We calculated mean nearest-neighbour distance and surface energy for 8 films that contain germanium with rigid-ion Morse in LAMMPS, and the results are collected in the table below.

```
crystal         crystal structure    film  mean nearest-neighbour distance (Å)  surface energy (J/m²)
GeO2(001)                  rutile   4.4 Å                               1.7449                    2.8
ZnGeO3(10-11)                 R-3   8.2 Å                               1.8127                    1.9
TiGeO4(100)                  Cmmm  16.2 Å                               1.8683                    1.9
SiGeSn2O8(100)               Cmm2   9.6 Å                               1.8281                    1.8
GeSnO4(110)                I4_1md   4.7 Å                               1.8072                    2.0
ZrGeO4(100)                  Cmmm   6.5 Å                               1.9007                    2.2
MgGeO3(001)                  C2/m  17.8 Å                               1.8343                    1.1
SiGeO4(100)                  C2/m   8.7 Å                               1.7572                    1.5
```

We could not find any clear link between mean nearest-neighbour distance and surface energy in these results. Close mean nearest-neighbour distance values do not guarantee close surface energy values. SiGeSn2O8(100) and MgGeO3(001) sit at 1.8281 Å and 1.8343 Å for mean nearest-neighbour distance, but at 1.8 J/m² and 1.1 J/m² for surface energy.